# Worked example: maximum shift of a host atom, outward shift of the neighbours, defect formation energy and density of states near the Fermi level of point defects in crystals that contain carbon

We start from a table of 9 point defects in crystals that contain carbon. For each one it gives the maximum shift of a host atom, outward shift of the neighbours, defect formation energy and density of states near the Fermi level, as calculated with LDA in the unnamed plane-wave code.

\begin{tabular}{lrrrrrr}
\hline
crystal & crystal structure & defect & max. shift of a host atom (Å) & mean outward shift of neighbours (Å) & defect formation energy (eV) & DOS within 0.4 eV of the Fermi level (states/eV per atom) \\
\hline
Hf4CN2 & I4/mmm & Hf vacancy (5-fold site), cell of 34 atoms & 0.11 & 0.10 & 4.7 & 0.4 \\
HfTa2C3 & Immm & Hf vacancy, cell of 29 atoms & 0.10 & 0.03 & 6.1 & 0.2 \\
Ta2Nb4C3 & Cm & Ta vacancy (site 2 of 2), cell of 26 atoms & 0.09 & 0.09 & 5.2 & 0.5 \\
CaHfNi2C2 & P-4m2 & Hf vacancy, cell of 23 atoms & 0.12 & 0.02 & 6.0 & 0.5 \\
Nb4P3C & P3m1 & Nb vacancy (site 6 of 8), cell of 47 atoms & 0.25 & -0.22 & 1.9 & 0.4 \\
Si2Pb3C & I-4m2 & Pb vacancy (next to 4 Si), cell of 29 atoms & 1.15 & -1.09 & -0.2 & 0.3 \\
Hf5NbC6 & P-3m1 & Hf vacancy (site 3 of 3), cell of 47 atoms & 0.07 & 0.07 & 8.7 & 0.2 \\
Ta4GeC3 & P-43m & Ge vacancy, cell of 63 atoms & 0.15 & -0.15 & 1.8 & 0.5 \\
GeSn3C2 & I-4m2 & C vacancy, cell of 29 atoms & 0.54 & -0.01 & -1.4 & 0.3 \\
\hline
\end{tabular}

Crystals with a larger outward shift of the neighbours mostly have a smaller maximum shift of a host atom. Check the Hf vacancy in Hf4CN2 and the Hf vacancy in Hf5NbC6 for yourself. The Hf vacancy in Hf4CN2 has the larger outward shift of the neighbours (0.10 Å, against 0.07 Å for the Hf vacancy in Hf5NbC6), yet its maximum shift of a host atom (0.11 Å) is larger than that of the Hf vacancy in Hf5NbC6 (0.07 Å). The 4 crystals that contain hafnium have a mean outward shift of the neighbours of 0.06 Å. The others have a mean of −0.28 Å. Each defect is neutral, and its energy is taken relative to the pure elements with which atoms are exchanged.